The table below lists the maximum zone-centre phonon frequency without LO shift and bulk modulus of 10 crystals of three elements, all calculated with MACE-MPA-0 in MACE.

```
crystal	structure	max. phonon at Γ, no LO shift (cm⁻¹)	bulk modulus (GPa)
ZrW5N6	C2/m	654.1	337.74
TaCrN2	Imm2	493.1	267.38
Ni3Pd2Pt3	Pmmm	224.9	204.05
FeNi2Pt	P3m1	261.7	194.56
CdSnO3	Pca2_1	624.4	140.75
Sc3InN	Pm-3m	378.4	100.66
Al7GaCu4	R3m	266.8	96.20
LiPdSn2	Heusler	226.3	66.85
Ge3Te2S	I4/mmm	159.5	52.79
LaNbSe4	C2/c	222.6	42.02
```

Sorted from the highest bulk modulus to the lowest bulk modulus, the list starts with ZrW5N6 at 337.74 GPa and ends with LaNbSe4 at 42.02 GPa. Crystals with a higher maximum zone-centre phonon frequency without LO shift tend to have a higher bulk modulus as well, though this is not a strict rule. An example that breaks the trend is Sc3InN, which has a higher maximum zone-centre phonon frequency without LO shift than Ni3Pd2Pt3 (378.4 cm⁻¹ and 224.9 cm⁻¹) but a bulk modulus that is lower (100.66 GPa and 204.05 GPa). Of the crystals in the table, 3 contain nitrogen. Their mean bulk modulus is 235.26 GPa, while the others have a mean of 113.89 GPa. Ni3Pd2Pt3 and LiPdSn2 have almost the same maximum zone-centre phonon frequency without LO shift, 224.9 cm⁻¹ and 226.3 cm⁻¹, but their bulk modulus differs clearly, 204.05 GPa against 66.85 GPa.